The table lists mean nearest-neighbour distance and density for 10 crystals of space group Amm2 that contain silicon. All values were calculated with r2SCAN in VASP.

| crystal | mean nearest-neighbour distance (Å) | density (g/cm³) |
|---|---|---|
| ZrTiSi4 | 2.5296 | 4.49 |
| ZrTi2NbSi8 | 2.5142 | 4.66 |
| Ti3VSi8 | 2.4744 | 4.19 |
| PdPt3Si2 | 2.4281 | 14.26 |
| NiPd3Pt2Si3 | 2.3984 | 11.36 |
| Si6GeSn | 2.3937 | 3.39 |
| Ni2Pd3PtSi3 | 2.3934 | 9.83 |
| Si7Pb | 2.3869 | 3.79 |
| Ni3Pd2RuSi3 | 2.3249 | 8.62 |
| SiPbO3 | 1.8079 | 7.38 |

Knowing the mean nearest-neighbour distance of a crystal here says little about its density. Of all crystals listed, ZrTiSi4 has the largest mean nearest-neighbour distance (2.5296 Å) and SiPbO3 the smallest (1.8079 Å).